# Effective electron mass, band gap and formation energy of crystals of space group I-4m2

For 11 crystals of space group I-4m2 I calculated effective electron mass, band gap and formation energy with LDA. The runs were done in Quantum ESPRESSO, and the results are in the table. The average atomic mass column is taken from the chemical formula, not computed.

```
crystal     mean atomic mass (u)  electron mass (mₑ)  band gap (eV)  formation energy (eV/atom)
ZrGeO4                      38.0                0.60            3.2                     -2.7948
Al2InSb2As                  81.2                0.04            0.3                     -0.1881
Cd4PbSeS4                   86.4                0.18            0.9                     -0.5566
LiLaSb2O7                   45.6                0.24            0.3                     -2.1850
AlIn6P7                     66.6                0.07            0.8                     -0.2617
HfSiGeSnO8                  43.8                0.35            2.4                     -2.7289
Hf2SiSnO8                   52.6                0.57            3.6                     -3.1334
Al3Sb2P                     59.2                0.19            0.8                     -0.2450
Mg2CdHg2S5                  72.2                0.12            0.8                     -0.8305
Zn5TeS4                     58.3                0.15            1.0                     -0.7538
AlIn2As2P                   72.9                0.05            0.6                     -0.2862
```

Effective electron mass ranges from 0.04 mₑ for Al2InSb2As to 0.60 mₑ for ZrGeO4. In most cases, the crystal with the higher formation energy has the smaller effective electron mass. Al3Sb2P and Mg2CdHg2S5 do not fit the tendency. The formation energy of Al3Sb2P is higher (-0.2450 eV/atom against -0.8305 eV/atom), while its effective electron mass is larger (0.19 mₑ against 0.12 mₑ). 4 of the crystals contain oxygen. Their mean effective electron mass is 0.44 mₑ, compared with 0.11 mₑ for the rest. Keep in mind that a calculation like this says nothing about whether each crystal can actually be made, and some are purely hypothetical.